Crystals of space group Immm that contain nickel compared by maximum atomic spin moment, mean nearest-neighbour distance and density

For 7 crystals of space group Immm that contain nickel, maximum atomic spin moment, mean nearest-neighbour distance and density were calculated with PBEsol, using the unnamed plane-wave code. The results are collected below. Unlike the other values, the mean atomic mass comes directly from the formula.

```
crystal    max. spin moment of an atom (μB)  mean nearest-neighbour distance (Å)  mean atomic mass (u)  density (g/cm³)
MnFeNiPt5                             3.592                                 2.69                   143            17.07
Ni2Pt                                 0.710                                 2.54                   104            14.31
CoNi5Pt2                              1.914                                 2.54                    93            13.09
Co5NiPt2                              1.835                                 2.54                    93            13.08
MnFeNi5Pd                             3.197                                 2.52                    64             9.33
Fe2Ni                                 2.522                                 2.47                    57             8.57
Mg2NiO3                               1.450                                 2.08                    26             4.70
```

Mean atomic mass and mean nearest-neighbour distance mostly change together, with higher mean atomic masses going along with larger mean nearest-neighbour distances. MnFeNiPt5 has the largest mean nearest-neighbour distance in the table (2.69 Å), and Mg2NiO3 has the smallest mean nearest-neighbour distance (2.08 Å).